Here are 9 crystals that contain oxygen together with their mean nearest-neighbour distance and minimum direct gap. These values are calculated, not measured: the method is PBEsol, and the program is GPAW 26.7.0.

| crystal | mean nearest-neighbour distance (Å) | minimum direct gap (eV) |
|---|---|---|
| HfTiO4 (Pmn2_1) | 1.8866 | 3.522 |
| Sc2SnPbO6 (R3) | 2.0943 | 2.267 |
| Ba3Zr2HfO9 (Cmmm) | 2.2599 | 3.427 |
| MgSiO3 (R-3) | 1.8238 | 6.150 |
| MgGeO2 (Cmc2_1) | 1.9439 | 2.326 |
| CaAsO3 (Fm-3m) | 2.0476 | 1.738 |
| BaSr2Zr3O9 (P-3m1) | 2.2305 | 3.473 |
| Na3CuO2 (Ibam) | 2.0997 | 1.325 |
| Sc2ZnSiO6 (P-6m2) | 1.8692 | 0.621 |

If we sort the crystals by mean nearest-neighbour distance, the minimum direct gap values come out in no recognisable order. Compare HfTiO4 and Sc2ZnSiO6. Their mean nearest-neighbour distance is nearly the same (1.8866 Å and 1.8692 Å), but their minimum direct gap differs clearly: 3.522 eV against 0.621 eV. The largest minimum direct gap in the table belongs to MgSiO3 (6.150 eV). The smallest belongs to Sc2ZnSiO6 (0.621 eV). Whether every crystal here can actually be made is not something these calculations show. Some of them are known only on paper.